Crystals of space group F-43m that contain selenium: lattice parameter a and maximum zone-centre phonon frequency without LO shift

Below are 10 crystals of space group F-43m that contain selenium. For each one the table gives the lattice parameter a and maximum zone-centre phonon frequency without LO shift, as calculated with SevenNet-l3i5 in SevenNet.

| crystal | a (Å) | max. phonon at Γ, no LO shift (cm⁻¹) |
|---|---|---|
| InBSeF4 | 7.504 | 984.32 |
| CaSeO4 | 7.439 | 864.73 |
| LiAlFe4Se8 | 10.272 | 390.36 |
| Al5CuSe8 | 10.632 | 363.50 |
| LiAlNi4Se8 | 10.290 | 336.55 |
| GaW4Se8 | 10.277 | 280.95 |
| Ga5CuSe8 | 10.782 | 235.54 |
| SrCaCrBiSe6 | 10.443 | 225.87 |
| SrCrCdBiSe6 | 10.444 | 219.51 |
| In5CuSe8 | 11.403 | 187.90 |

There is a general tendency for the maximum zone-centre phonon frequency without LO shift to be lower in crystals whose lattice parameter a is larger. Exceptions exist. For Al5CuSe8, the lattice parameter a is 10.632 Å and the maximum zone-centre phonon frequency without LO shift 363.50 cm⁻¹, for GaW4Se8 they are 10.277 Å and 280.95 cm⁻¹, so the lattice parameter a of Al5CuSe8 is larger while its maximum zone-centre phonon frequency without LO shift is higher. The 3 crystals that contain copper have a mean lattice parameter a of 10.939 Å. The rest average 9.524 Å.